This entry records the density of states near the Fermi level and work function of 8 films with (110) faces. The values came from r2SCAN calculations run in GPAW 26.7.0. The crystal structures had been relaxed with PBEsol before these calculations.

```
crystal     crystal structure                     film  DOS within 0.2 eV of the Fermi level (states/eV per atom)  work function (eV)
BaHg(110)           CsCl type                   14.4 Å                                                      0.758               2.521
W(110)                      –    9 Å, W at the surface                                                      0.665               4.880
CuTe(110)           rock salt                    5.7 Å                                                      0.730               4.769
BeAlB(110)       half-Heusler                    8.7 Å                                                      0.094               4.601
NaPb(110)              P4/mmm                   11.9 Å                                                      0.384               3.063
ZrRu(110)                   –  11 Å, Ru at the surface                                                      0.634               4.221
Hf2Pd(110)             I4/mmm                   11.5 Å                                                      0.693               3.992
AlRu(110)           CsCl type                    8.4 Å                                                      0.804               4.718
```

The work function and the density of states near the Fermi level did not follow each other in any clear way here. AlRu(110) came out with the highest density of states near the Fermi level (0.804 states/eV per atom), while BeAlB(110) had the lowest density of states near the Fermi level (0.094 states/eV per atom).